Values of density, formation energy and volume per atom were computed with PBE in Quantum ESPRESSO for 10 crystals that contain molybdenum. They are listed below.

```
crystal     structure  density (g/cm³)  formation energy (eV/atom)  volume per atom (Å³)
Zr4Mo2NO        P-3m1            7.586                      -0.870                  16.1
Hf2TiMoSi4       Pmmm            7.934                      -0.350                  16.0
W3Mo2            Fmmm           15.452                       0.004                  16.0
Ru11Mo            R32           12.018                      -0.014                  13.9
Ni4ReMo          C2/m           11.716                      -0.055                  12.2
TaMo5N6          P3m1            8.472                      -0.261                  12.2
Mo6C5            C2/m            8.442                      -0.022                  11.4
AlMoN2           P3m1            5.530                      -0.613                  11.3
MnMoO4           Cmmm            5.538                      -1.813                  10.7
W2MoN3          P-62m           13.595                      -0.180                  10.3
```

The formation energy is highest for W3Mo2 (0.004 eV/atom) and lowest for MnMoO4 (-1.813 eV/atom). For most crystals in the table, a higher formation energy corresponds to a higher density. Mo6C5 has a higher formation energy than W2MoN3 (-0.022 eV/atom against -0.180 eV/atom), but its density is lower (8.442 g/cm³ against 13.595 g/cm³).